# Calculated volume per atom and density of crystals that contain bromine

The table below lists the volume per atom and density of 10 crystals that contain bromine. All values were calculated with PET-OMAD-S in UPET.

```
crystal          structure  volume per atom (Å³)  density (g/cm³)
Ag5AsBr2              R-3m                  22.0             7.29
AuBr           zinc blende                  28.3             8.13
RbAgBr2             P4/mmm                  30.8             4.76
Sr2BBrN2              R-3m                  21.1             3.85
Na4AsBr             I4/mmm                  28.2             2.42
CsCdBr3   cubic perovskite                  33.0             4.88
Ag2PdBr4            P4/mmm                  24.7             6.17
Mg2AsBr              P-6m2                  25.6             3.29
Ba2BrN                R-3m                  28.5             5.38
RbBr             CsCl type                  33.8             4.06
```

Between the density and the volume per atom, no consistent trend can be seen here. The density used here is the mean atomic mass divided by the volume per atom. The factor 1.6605 converts from u per Å³ to g/cm³. Of all crystals in the table, RbBr has the largest volume per atom, at 33.8 Å³, and Sr2BBrN2 the smallest, at 21.1 Å³.